**Calculated surface energy, density of states near the Fermi level and work function of films that contain carbon**

Using Quantum ESPRESSO with PBEsol, surface energy, density of states near the Fermi level and work function were computed for 11 films that contain carbon, and these values make up the table below.

| crystal | crystal structure | film | surface energy (J/m²) | DOS within 0.2 eV of the Fermi level (states/eV per atom) | work function (eV) |
|---|---|---|---|---|---|
| Hf4NbC5(110) | I4/mmm | 6.9 Å | 1.87 | 0.2 | 3.787 |
| ZrHfC2(110) | P4/mmm | 7.0 Å | 1.92 | 0.2 | 3.888 |
| Si4Ge2SnC3(11-20) | P3m1 | 5.2 Å | 0.94 | 0.3 | 4.683 |
| Si3C(11-20) | R3m | 4.9 Å | 1.18 | 0.4 | 5.088 |
| HfTa2C3(010) | Immm | 4.5 Å | 2.09 | 0.4 | 3.272 |
| Ti2VCN2(11-20) | P3m1 | 8.9 Å | 3.00 | 0.4 | 3.579 |
| Ti4CN3(110) | P4/mmm | 4.2 Å | 1.70 | 0.5 | 2.927 |
| Nb2CN(001) | Pmmn | 6.3 Å | 2.20 | 0.6 | 3.402 |
| Zr2AlC(10-10) | P6_3/mmc | 11.4 Å | 2.38 | 0.6 | 3.758 |
| HfTiC2(10-10) | R-3m | 5.5 Å | 4.20 | 0.7 | 3.993 |
| Ta2C(001) | Pbcn | 8.1 Å | 3.98 | 0.8 | 3.706 |

Next, set density of states near the Fermi level against surface energy. On the whole, the crystals with a higher density of states near the Fermi level are those with a higher surface energy. Compare Si3C(11-20) with ZrHfC2(110). With 0.4 states/eV per atom against 0.2 states/eV per atom, Si3C(11-20) has the higher density of states near the Fermi level, and still its surface energy is lower: 1.18 J/m² against 1.92 J/m².